# Crystals of space group P4/nmm that contain tellurium compared by mean nearest-neighbour distance, density and bulk modulus

Below you'll find mean nearest-neighbour distance, density and bulk modulus for 7 crystals of space group P4/nmm that contain tellurium. These are calculated values (r2SCAN, run in the unnamed plane-wave code).

| crystal | mean nearest-neighbour distance (Å) | density (g/cm³) | bulk modulus (GPa) |
|---|---|---|---|
| NaLiTe | 2.9173 | 3.49 | 24.8 |
| ZrSnTe | 3.0118 | 7.61 | 88.1 |
| NaAgTe | 3.0122 | 5.58 | 31.9 |
| ThPTe | 3.0458 | 8.11 | 79.7 |
| ThAsTe | 3.1183 | 8.69 | 78.4 |
| ThInTe | 3.1659 | 8.81 | 70.7 |
| ThSbTe | 3.2414 | 8.80 | 72.9 |

- Going up in mean nearest-neighbour distance, the density mostly goes up as well: a larger mean nearest-neighbour distance tends to come with a higher density.
- It doesn't hold for NaAgTe and ZrSnTe. With 3.0122 Å against 3.0118 Å, NaAgTe has the larger mean nearest-neighbour distance of the two, yet its density (5.58 g/cm³) is lower than that of ZrSnTe (7.61 g/cm³).
- Down one group of the periodic table, ThPTe 3.0458 Å, ThAsTe 3.1183 Å, ThSbTe 3.2414 Å, the mean nearest-neighbour distance climbs at each step.
- The largest mean nearest-neighbour distance here belongs to ThSbTe, at 3.2414 Å. The smallest mean nearest-neighbour distance belongs to NaLiTe, at 2.9173 Å.